Crystals that contain phosphorus: bulk modulus, mean nearest-neighbour distance, band gap and effective electron mass

What follows is a table of bulk modulus, mean nearest-neighbour distance, band gap and effective electron mass for 7 crystals that contain phosphorus, all of it calculated with HISS in the unnamed plane-wave code.

| crystal | bulk modulus (GPa) | mean nearest-neighbour distance (Å) | band gap (eV) | electron mass (mₑ) |
|---|---|---|---|---|
| Na3P (ReO3 type) | 15 | 2.740 | 1.1 | 0.27 |
| Ag3P (ReO3 type) | 46 | 2.403 | 2.1 | 0.29 |
| Zn3In3As2PTe3 (Cm) | 59 | 2.501 | 1.5 | 0.09 |
| Zn3In3AsP2Te3 (Cm) | 61 | 2.483 | 1.6 | 0.10 |
| Al3BAs2P2 (Fmm2) | 102 | 2.173 | 1.9 | 0.32 |
| AlB3As2P2 (Fmm2) | 139 | 2.054 | 1.6 | 0.31 |
| B4AsP3 (Cm) | 175 | 1.959 | 2.0 | 0.32 |

If I sort the table by bulk modulus, B4AsP3 comes out on top at 175 GPa and Na3P at the bottom at 15 GPa. The mean nearest-neighbour distance and the bulk modulus largely move against each other: the larger the one, the lower the other, as a rule. Zn3In3As2PTe3 and Ag3P break the pattern. With 2.501 Å, Zn3In3As2PTe3 has the larger mean nearest-neighbour distance (against 2.403 Å for Ag3P), while its bulk modulus of 59 GPa is higher than the 46 GPa of Ag3P. Splitting the table in two, I get a mean bulk modulus of 139 GPa for the 3 crystals that contain boron and of 45 GPa for the rest.